This table contains density of states near the Fermi level, maximum zone-centre phonon frequency without LO shift, volume per atom and minimum optical phonon frequency of 8 crystals of space group Pm-3m, computed at the LDA level with Quantum ESPRESSO 7.5.

```
crystal	DOS within 0.2 eV of the Fermi level (states/eV per atom)	max. phonon at Γ, no LO shift (cm⁻¹)	volume per atom (Å³)	min. optical phonon at Γ (cm⁻¹)
VO	0.58	588	9.46	196
TaO	0.30	549	12.03	120
Ti3CdC	0.71	696	14.28	164
Sc3AlPb	0.44	456	24.79	17
MgNi3Si	0.53	566	14.05	-165
LaSc3C	1.26	397	19.72	86
NbO	0.37	530	12.04	170
LaSc3B	1.40	444	21.32	41
```

The volume per atom is largest for Sc3AlPb and smallest for VO, with values of 24.79 Å³ and 9.46 Å³ respectively. In general, the volume per atom is smaller where the minimum optical phonon frequency is higher. An exception is seen for LaSc3C and MgNi3Si: LaSc3C has the higher minimum optical phonon frequency of the two (86 cm⁻¹ against -165 cm⁻¹), yet its volume per atom is larger (19.72 Å³ against 14.05 Å³). Among the listed crystals, 3 contain scandium. Their mean volume per atom is 21.94 Å³, compared with 12.37 Å³ for the rest. No monotonic trend in volume per atom is found down the group in the series VO 9.46 Å³, NbO 12.04 Å³, TaO 12.03 Å³, in which only one element is varied. As is customary, imaginary phonon frequencies are reported here with a negative sign. A structure for which they appear is not stable in the form considered.